**Table of crystals with the rutile structure with lattice parameter a and formation energy**

Below are 10 crystals with the rutile structure. The columns give their lattice parameter a and formation energy. These values come from PBE calculations in GPAW. Mean atomic mass is taken from the formula. It is not part of the computed results.

\begin{tabular}{lrrr}
\hline
crystal & a (Å) & formation energy (eV/atom) & mean atomic mass (u) \\
\hline
Hf2N & 5.36 & -1.2017 & 124 \\
PtO2 & 4.58 & -0.4338 & 76 \\
Zr2N & 5.41 & -1.2682 & 65 \\
SnF2 & 5.55 & -2.1680 & 52 \\
RhO2 & 4.55 & -0.7277 & 45 \\
NbO2 & 4.95 & -2.5406 & 42 \\
V2N & 4.75 & -0.8588 & 39 \\
CaF2 & 5.24 & -3.8689 & 26 \\
MgO2 & 4.76 & -0.8224 & 19 \\
TiH2 & 3.98 & -0.2747 & 17 \\
\hline
\end{tabular}

The formation energy mostly falls as the lattice parameter a grows. A few crystals may break this pattern. Hf2N and NbO2 go against this tendency. Hf2N has the larger lattice parameter a, 5.36 Å against 4.95 Å. Yet its formation energy is higher, -1.2017 eV/atom against -2.5406 eV/atom. The largest lattice parameter a belongs to SnF2, with 5.55 Å. The smallest belongs to TiH2, with 3.98 Å.